# Calculated electron affinity and band gap of films with (11-20) faces

Calculations with PBEsol in Quantum ESPRESSO 7.5 give the electron affinity and band gap listed below for 7 films with (11-20) faces.

| crystal | crystal structure | film | electron affinity (eV) | band gap (eV) |
|---|---|---|---|---|
| Al3As2P(11-20) | P3m1 | 5.9 Å | 5.2 | 0.3 |
| B10As2P3N5(11-20) | – | 7 Å, As at the surface | 4.6 | 0.2 |
| Pb2SeS(11-20) | P3m1 | 10.4 Å | 4.1 | 0.4 |
| SrMg2Bi2(11-20) | P-3m1 | 7.2 Å | 3.7 | 0.4 |
| CaCuP(11-20) | P6_3/mmc | 6.0 Å | 3.7 | 0.5 |
| RbSrCO3F(11-20) | – | 8 Å, O at the surface | 1.7 | 3.6 |
| Cs3BrCl2(11-20) | P-3m1 | 9.9 Å | 1.3 | 4.0 |

As a general tendency, the band gap is smaller where the electron affinity is larger. The tendency does not hold for every pair. For Al3As2P(11-20), the electron affinity is larger than for B10As2P3N5(11-20) (5.2 eV and 4.6 eV), but the band gap is larger (0.3 eV and 0.2 eV). The electron affinity ranges from 1.3 eV for Cs3BrCl2(11-20) to 5.2 eV for Al3As2P(11-20).